Calculations with SevenNet-l3i5 in SevenNet 0.13.0 were carried out for 8 crystals that contain lanthanum, and the resulting bulk modulus, formation energy, elastic constant C11 and maximum zone-centre phonon frequency without LO shift are tabulated below.

```
crystal              bulk modulus (GPa)  formation energy (eV/atom)  C11 (GPa)  max. phonon at Γ, no LO shift (cm⁻¹)
La4FeRu3Si4 (I-42m)               65.70                     −0.7541      169.7                                   377
LaMnZn2 (P4/mmm)                  54.72                     −0.0512       59.1                                   169
LaTe (rock salt)                  52.78                     −1.5959      128.2                                   117
RbLaHf2S6 (P4/mmm)                79.47                     −1.6186      152.7                                   445
La2TiSnO6 (R-3)                   90.60                     −2.7948      189.1                                   604
La3GaO (Pm-3m)                    61.14                     −1.4260       90.7                                   283
LaScAlBiO6 (R3)                  136.95                     −2.6228      227.9                                   591
NaLaZr2O6 (P4/mmm)               157.37                     −3.0860      288.8                                   739
```

Where the maximum zone-centre phonon frequency without LO shift is higher, the bulk modulus is usually higher too. An exception is La2TiSnO6: its maximum zone-centre phonon frequency without LO shift is higher than that of LaScAlBiO6 (604 cm⁻¹ against 591 cm⁻¹), yet its bulk modulus is lower (90.60 GPa against 136.95 GPa). Among the crystals listed, the bulk modulus is highest for NaLaZr2O6 at 157.37 GPa and lowest for LaTe at 52.78 GPa.